# Lattice parameter a and density across crystals of space group P-6m2 that contain tellurium

We calculated the lattice parameter a and density of 8 crystals of space group P-6m2 that contain tellurium with rev-vdW-DF2, using VASP, and collected the results in the table below. No calculation was needed for the mean atomic mass. It is fixed by each formula.

| crystal | a (Å) | density (g/cm³) | mean atomic mass (u) |
|---|---|---|---|
| WMo3Te6S2 | 3.440 | 7.73 | 108.45 |
| TaMoTe2Se2 | 3.462 | 8.13 | 115.01 |
| ReTeSe | 3.464 | 9.54 | 130.93 |
| VMo3Te8 | 3.546 | 7.45 | 113.30 |
| TaBiTe4 | 3.760 | 8.31 | 150.05 |
| CdSnTe2 | 4.490 | 5.22 | 121.58 |
| La2BeSb2Te | 4.725 | 4.77 | 109.66 |
| Ca3SiTe | 4.814 | 3.10 | 55.18 |

On the whole, the lattice parameter a drops as the density rises, though not in every case. The tendency does not hold for ReTeSe and WMo3Te6S2. With 9.54 g/cm³, ReTeSe has a higher density than WMo3Te6S2 (7.73 g/cm³), while its lattice parameter a, 3.464 Å, is larger than that of WMo3Te6S2 (3.440 Å).